The table lists the minimum optical phonon frequency and maximum zone-centre phonon frequency without LO shift of 8 crystals that contain hafnium, calculated with MACE-MPA-0 in MACE.

| crystal | structure | min. optical phonon at Γ (cm⁻¹) | max. phonon at Γ, no LO shift (cm⁻¹) |
|---|---|---|---|
| SrHf3O6 | P4/mmm | -240.08 | 741.1 |
| ZrHfGe2N4 | Pmm2 | -205.27 | 476.0 |
| HfVO4 | I-4m2 | -172.90 | 586.0 |
| HfTa3Nb2N6 | P3m1 | -62.13 | 480.5 |
| HfZnTl2S4 | C2/m | -42.48 | 301.6 |
| HfAg2WS6 | R3 | 13.05 | 409.0 |
| HfSnS4 | Cm | 17.85 | 350.6 |
| Hf2Cd | I4/mmm | 81.26 | 130.9 |

Of the crystals in the table, Hf2Cd has the highest minimum optical phonon frequency, 81.26 cm⁻¹, and SrHf3O6 the lowest minimum optical phonon frequency, -240.08 cm⁻¹. Crystals with a higher minimum optical phonon frequency tend to have a lower maximum zone-centre phonon frequency without LO shift, though not without exception. HfVO4 and ZrHfGe2N4 go against this tendency: HfVO4 has the higher minimum optical phonon frequency of the two (-172.90 cm⁻¹ against -205.27 cm⁻¹), yet its maximum zone-centre phonon frequency without LO shift, 586.0 cm⁻¹, is higher than that of ZrHfGe2N4, 476.0 cm⁻¹. Taking the 3 crystals that contain sulfur as a group, their mean minimum optical phonon frequency is -3.86 cm⁻¹, against -119.82 cm⁻¹ for all others. In the table, an imaginary phonon frequency is given as a negative number. A mode of this kind means that the structure, as given, is unstable.